This table gives the band gap and net spin moment per atom of 6 crystals that contain sulfur. The values are results of calculations with PBEsol in SIESTA 5.4.2. A prior relaxation with r2SCAN provided the crystal structures. The mean atomic mass in the table was not computed. It is fixed by the chemical formula.

<table>
<tr><th>crystal</th><th>band gap (eV)</th><th>net moment per atom (μB)</th><th>mean atomic mass (u)</th></tr>
<tr><td>MnS2 (Pa-3)</td><td>0.0</td><td>0.3</td><td>39.69</td></tr>
<tr><td>CoS2 (Pa-3)</td><td>0.0</td><td>0.3</td><td>41.02</td></tr>
<tr><td>Ti2Cr2CuAgS8 (Imm2)</td><td>0.0</td><td>0.4</td><td>44.83</td></tr>
<tr><td>MnCr2S4 (spinel)</td><td>0.3</td><td>1.6</td><td>41.02</td></tr>
<tr><td>Cr2CdS4 (spinel)</td><td>0.4</td><td>0.9</td><td>49.23</td></tr>
<tr><td>Cs2MnS2 (Ibam)</td><td>1.2</td><td>1.0</td><td>76.98</td></tr>
</table>

A trend is visible. Crystals with a larger band gap mostly show a higher mean atomic mass. Not every pair follows this. MnCr2S4 has a band gap of 0.3 eV, and Ti2Cr2CuAgS8 one of 0.0 eV. The mean atomic mass of MnCr2S4 is lower, however, at 41.02 u compared with 44.83 u.